**Comparing crystals of space group P-42m by lattice parameter a, effective hole mass and minimum direct gap**

Using LDA in CP2K 2026.2, we calculated the lattice parameter a, effective hole mass and minimum direct gap of 10 crystals of space group P-42m, and the results are collected in the table below. Unlike the other columns, the mean atomic mass was not calculated but simply read off the chemical formula.

| crystal | mean atomic mass (u) | a (Å) | hole mass (mₑ) | minimum direct gap (eV) |
|---|---|---|---|---|
| Cd4Te2SeS | 102.0 | 6.19 | 0.113 | 0.35 |
| Al4Bi2SbAs | 90.3 | 6.06 | 0.109 | 0.59 |
| Zn4Te2SeS | 78.5 | 5.75 | 0.203 | 0.89 |
| Si5GeSn2 | 56.3 | 5.66 | 0.163 | 0.35 |
| AlGaB2As4 | 52.3 | 5.11 | 0.209 | 0.66 |
| Al4SbAs2P | 51.3 | 5.70 | 0.235 | 0.63 |
| CaZn6CdS8 | 50.1 | 5.48 | 0.460 | 1.85 |
| Al4SbAsP2 | 45.8 | 5.64 | 0.261 | 0.55 |
| B4SbAs2P | 43.2 | 4.79 | 0.254 | 1.07 |
| YAl2GaN4 | 33.6 | 4.56 | 1.576 | 2.74 |

As a loose trend, the mean atomic mass is lower in those crystals whose effective hole mass is larger. The trend is not without exceptions. The effective hole mass of CaZn6CdS8 is larger than that of B4SbAs2P, 0.460 mₑ compared with 0.254 mₑ, but the mean atomic mass of CaZn6CdS8 is higher: 50.1 u against 43.2 u. No crystal in the table has an effective hole mass above that of YAl2GaN4, which comes to 1.576 mₑ, and none falls below that of Al4Bi2SbAs, at 0.109 mₑ. Whether all of these crystals can be made is a question that calculations of this sort leave open. Some have never existed outside a computer.